The table below lists the surface energy and maximum atomic spin moment of 13 films that contain manganese, all calculated with PBE in GPAW 26.7.0.

| crystal | crystal structure | film | surface energy (J/m²) | max. spin moment of an atom (μB) |
|---|---|---|---|---|
| MnZnSO(11-20) | P3m1 | 5.5 Å | 0.45 | 4.280 |
| MnO(110) | rock salt | 4.7 Å | 1.05 | 4.197 |
| MnCdS2(11-20) | R3m | 6.1 Å | 0.43 | 4.188 |
| MnCdTe2(10-10) | P-3m1 | 3.7 Å | 0.30 | 4.014 |
| MnPtSb(110) | half-Heusler | 6.6 Å | 1.01 | 3.875 |
| MnFeSe2(11-20) | P-3m1 | 5.7 Å | 0.61 | 3.664 |
| MnZn(110) | CsCl type | 12.7 Å | 1.55 | 3.329 |
| CaMnBi2(100) | P4/nmm | 6.8 Å | 0.55 | 2.962 |
| Mn2GaSi(100) | Pmn2_1 | 3.8 Å | 1.24 | 2.751 |
| MnFe2Co2(001) | C2/m | 4.5 Å | 2.56 | 2.749 |
| MnFe6(100) | C2/m | 8.9 Å | 2.65 | 2.724 |
| Mn2WB4(010) | Immm | 4.6 Å | 3.24 | 2.608 |
| MnP(100) | Pnma | 10.4 Å | 2.43 | 2.480 |

Look down the table and a trend appears: crystals whose maximum atomic spin moment is larger usually have a surface energy that is lower. Not every crystal fits. MnO(110) has a maximum atomic spin moment of 4.197 μB and CaMnBi2(100) one of 2.962 μB, so the maximum atomic spin moment of MnO(110) is larger. Yet the surface energy of MnO(110) is higher: 1.05 J/m² against 0.55 J/m². Mn2WB4(010) has the highest surface energy in the table, at 3.24 J/m², and MnCdTe2(10-10) the lowest, at 0.30 J/m².